We use VASP 6.6.1 with r2SCAN to calculate the distance to the site's neighbours, density of states near the Fermi level and change in volume per atom of 11 phosphorus-doped crystals that contain carbon. The table shows the results.

| crystal | crystal structure | defect | mean distance to neighbours (Å) | DOS within 0.4 eV of the Fermi level (states/eV per atom) | change in volume (%) |
|---|---|---|---|---|---|
| Si2GeSnC2 | I-4m2 | P-doped, cell of 30 atoms | 1.860 | 0.100 | -3.429 |
| Nb2AsC | P6_3/mmc | P-doped, cell of 32 atoms | 2.619 | 0.337 | -0.622 |
| Si2GeC | R3m | P-doped, cell of 28 atoms | 2.279 | 0.160 | -0.590 |
| Si5Ge2C3 | Cm | P-doped, cell of 30 atoms | 1.832 | 0.120 | -0.279 |
| Si5C | P-6m2 | P-doped, cell of 36 atoms | 2.267 | 0.152 | -0.277 |
| Zr3HfCN3 | P3m1 | P-doped, cell of 32 atoms | 2.449 | 0.254 | 2.621 |
| HfC | rock salt | P-doped, cell of 32 atoms | 2.455 | 0.130 | 2.654 |
| Sc2C | CdI2 type | P-doped, cell of 27 atoms | 2.504 | 0.768 | 3.007 |
| TiTaC2 | R-3m | P-doped, cell of 28 atoms | 2.377 | 0.300 | 3.340 |
| TaNb2CN2 | I4mm | P-doped, cell of 30 atoms | 2.464 | 0.367 | 3.571 |
| Nb3AlCN3 | Pmm2 | P-doped, cell of 32 atoms | 2.401 | 0.327 | 3.579 |

- The distance to the site's neighbours and the density of states near the Fermi level mostly rise together: a larger distance to the site's neighbours usually comes with a higher density of states near the Fermi level.
- The trend breaks for P-doped HfC and P-doped TiTaC2. Although the distance to the site's neighbours of P-doped HfC is larger (2.455 Å, compared with 2.377 Å for P-doped TiTaC2), the density of states near the Fermi level of P-doped HfC is lower (0.130 states/eV per atom, compared with 0.300 states/eV per atom).
- At 0.768 states/eV per atom, the density of states near the Fermi level of P-doped Sc2C is the highest density of states near the Fermi level in the table. The lowest density of states near the Fermi level belongs to P-doped Si2GeSnC2, with 0.100 states/eV per atom.